### Computed mean nearest-neighbour distance, maximum zone-centre phonon frequency without LO shift and longitudinal speed of sound for crystals that contain tin

Using MACE-MPA-0 as implemented in MACE, we computed the mean nearest-neighbour distance, maximum zone-centre phonon frequency without LO shift and longitudinal speed of sound of 10 crystals that contain tin. The table below summarizes these values.

```
crystal      structure  mean nearest-neighbour distance (Å)  max. phonon at Γ, no LO shift (cm⁻¹)  longitudinal speed of sound (km/s)
Ni3Au3Sn2           Pm                                 2.64                                   195                               3.376
Cu2AgPd3Sn2         Pm                                 2.75                                   175                               3.761
Ni3CuSn2          Immm                                 2.54                                   211                               4.400
SiGe7Sn2           R3m                                 2.49                                   336                               4.475
CuSnO3            C2/m                                 1.96                                   628                               4.802
Si3Sn            P-4m2                                 2.46                                   397                               5.760
BaZr2SnO6         Cmcm                                 2.22                                   736                               6.271
HfGe2SnO8          I-4                                 1.85                                   741                               6.282
Mg4HfSnO8         P2/m                                 2.06                                   689                               6.829
SiGe2SnO8         C2/m                                 1.86                                   792                               8.017
```

Among these crystals, SiGe2SnO8 has the highest maximum zone-centre phonon frequency without LO shift at 792 cm⁻¹, while Cu2AgPd3Sn2 has the lowest at 175 cm⁻¹. As a rule, though not without exceptions, a higher maximum zone-centre phonon frequency without LO shift goes along with a smaller mean nearest-neighbour distance in this set. Compare BaZr2SnO6 with CuSnO3. The maximum zone-centre phonon frequency without LO shift is higher for BaZr2SnO6 (736 cm⁻¹ against 628 cm⁻¹), but the mean nearest-neighbour distance of BaZr2SnO6 is larger (2.22 Å against 1.96 Å).